## Calculated formation energy and volume per atom of crystals of three elements

Below are the formation energy and volume per atom of 10 crystals of three elements. All values were calculated with revPBE in SIESTA.

| crystal | structure | formation energy (eV/atom) | volume per atom (Å³) |
|---|---|---|---|
| TaInO4 | Cmcm | -2.197 | 15.7 |
| LuAlSn | Imma | -0.284 | 23.2 |
| NaLiS2 | P3m1 | -0.880 | 21.0 |
| TiTaGe4 | F222 | -0.254 | 16.9 |
| InAg6Sn | P4/mmm | -0.005 | 20.0 |
| YAlO3 | P6_3/mmc | -3.128 | 12.2 |
| SrAg4Sb2 | R-3m | -0.335 | 25.0 |
| Mg8Ge3Sn | Pm-3m | -0.227 | 23.9 |
| BaRu2As2 | I4/mmm | -0.665 | 22.4 |
| InNi6Sn | P4/mmm | -0.051 | 13.5 |

Across the table, the formation energy gave no clear indication of the volume per atom. Across the table, the 4 crystals that contain tin had a mean formation energy of -0.142 eV/atom, and the others one of -1.243 eV/atom. The lowest formation energy in the table belonged to YAlO3 (-3.128 eV/atom), the highest to InAg6Sn (-0.005 eV/atom).